## Crystals of three elements: calculated volume per atom and density

The volume per atom and density shown here for 11 crystals of three elements were obtained by calculation, with r2SCAN as the method and GPAW 26.7.0 as the program. The column for mean atomic mass is determined by the formula alone, not by the calculations.

```
crystal	mean atomic mass (u)	volume per atom (Å³)	density (g/cm³)
BaWO4 (I4_1/a)	64	16.92	6.301
ZnGeAs2 (I-42d)	72	22.47	5.317
ZrTiSi4 (F222)	42	15.38	4.525
Si2Ge3Sn (Imm2)	65	23.55	4.616
Zr2InN (P6_3/mmc)	78	17.43	7.415
ZrHfV4 (F-43m)	79	16.42	7.981
TiMoSi4 (F222)	43	13.71	5.169
Si3GeSn4 (Pmm2)	79	27.41	4.784
Cu3SbS4 (I-43m)	55	17.99	5.085
ZrNbO4 (R-3m)	41	10.57	6.495
HfNb3O8 (Immm)	49	11.95	6.777
```

The volume per atom spans from 10.57 Å³ for ZrNbO4 up to 27.41 Å³ for Si3GeSn4. There is a tendency here: where the mean atomic mass is higher, the volume per atom is mostly larger as well. ZrHfV4 does not fit this tendency: its mean atomic mass is higher than that of Si2Ge3Sn (79 u against 65 u), yet its volume per atom is smaller (16.42 Å³ against 23.55 Å³).